The table lists distance to the site's neighbours and change in volume per atom for 7 point defects in crystals that contain tellurium, calculated with r2SCAN+D3(BJ) in GPAW.

```json
[
  {"crystal": "Te", "crystal structure": "P3_121", "defect": "3.7% I", "mean distance to neighbours (Å)": 3.08, "change in volume (%)": 2.0},
  {"crystal": "HgTe", "crystal structure": "zinc blende", "defect": "25% Bi", "mean distance to neighbours (Å)": 2.83, "change in volume (%)": 1.3},
  {"crystal": "GaInTe2", "crystal structure": "P3m1", "defect": "5.56% Br", "mean distance to neighbours (Å)": 2.85, "change in volume (%)": -0.7},
  {"crystal": "GaInTeSe", "crystal structure": "R3m", "defect": "14.3% Pb", "mean distance to neighbours (Å)": 2.97, "change in volume (%)": 1.8},
  {"crystal": "NbMoTeSe3", "crystal structure": "P3m1", "defect": "As-doped, cell of 24 atoms", "mean distance to neighbours (Å)": 2.54, "change in volume (%)": -0.8},
  {"crystal": "Li2GaPTe", "crystal structure": "P4/mmm", "defect": "25% Si", "mean distance to neighbours (Å)": 2.41, "change in volume (%)": -0.6},
  {"crystal": "ZrTiPt2Te8", "crystal structure": "P2/m", "defect": "12.5% Bi", "mean distance to neighbours (Å)": 2.77, "change in volume (%)": 1.0}
]
```

The change in volume per atom is largest for Te with 3.7% I (2.0 %) and smallest for As-doped NbMoTeSe3 (-0.8 %). A larger change in volume per atom tends to go with a larger distance to the site's neighbours, with some exceptions. The trend does not hold for ZrTiPt2Te8 with 12.5% Bi and GaInTe2 with 5.56% Br. ZrTiPt2Te8 with 12.5% Bi has the larger change in volume per atom, 1.0 % against -0.7 %, but its distance to the site's neighbours is smaller, 2.77 Å against 2.85 Å.